Calculated volume per atom, elastic constant C13 and bulk modulus of crystals of space group P4/mmm

Listed below are the volume per atom, elastic constant C13 and bulk modulus of 12 crystals of space group P4/mmm. All values were calculated with MACE-MPA-0 in MACE.

```json
[
  {"crystal": "CoNi2Cu4Pt", "volume per atom (Å³)": 12.13, "C13 (GPa)": 137.45, "bulk modulus (GPa)": 163.66},
  {"crystal": "La2ScTiO6", "volume per atom (Å³)": 12.87, "C13 (GPa)": 110.09, "bulk modulus (GPa)": 180.55},
  {"crystal": "YAlN2", "volume per atom (Å³)": 12.30, "C13 (GPa)": 101.65, "bulk modulus (GPa)": 168.60},
  {"crystal": "HfGeN2", "volume per atom (Å³)": 11.89, "C13 (GPa)": 96.47, "bulk modulus (GPa)": 163.41},
  {"crystal": "HfSnPb2O6", "volume per atom (Å³)": 14.15, "C13 (GPa)": 94.68, "bulk modulus (GPa)": 158.44},
  {"crystal": "Ba3Zr2TiO9", "volume per atom (Å³)": 14.69, "C13 (GPa)": 88.73, "bulk modulus (GPa)": 153.59},
  {"crystal": "CeTiSO2", "volume per atom (Å³)": 14.76, "C13 (GPa)": 77.62, "bulk modulus (GPa)": 155.03},
  {"crystal": "Mn6GePbC2", "volume per atom (Å³)": 12.39, "C13 (GPa)": 64.49, "bulk modulus (GPa)": 117.68},
  {"crystal": "SrZnO2", "volume per atom (Å³)": 14.23, "C13 (GPa)": 63.30, "bulk modulus (GPa)": 107.20},
  {"crystal": "Li5TiAs2N", "volume per atom (Å³)": 13.94, "C13 (GPa)": 31.10, "bulk modulus (GPa)": 48.03},
  {"crystal": "CsSrI2Cl", "volume per atom (Å³)": 48.22, "C13 (GPa)": 2.70, "bulk modulus (GPa)": 13.52},
  {"crystal": "CsBaI2Cl", "volume per atom (Å³)": 56.87, "C13 (GPa)": 2.69, "bulk modulus (GPa)": 11.60}
]
```

Crystals with a higher bulk modulus tend to have a higher elastic constant C13. Compared with CoNi2Cu4Pt, La2ScTiO6 has the higher bulk modulus (180.55 GPa against 163.66 GPa), yet its elastic constant C13 is lower, at 110.09 GPa against 137.45 GPa. In the table, the highest elastic constant C13 belongs to CoNi2Cu4Pt (137.45 GPa) and the lowest elastic constant C13 to CsBaI2Cl (2.69 GPa).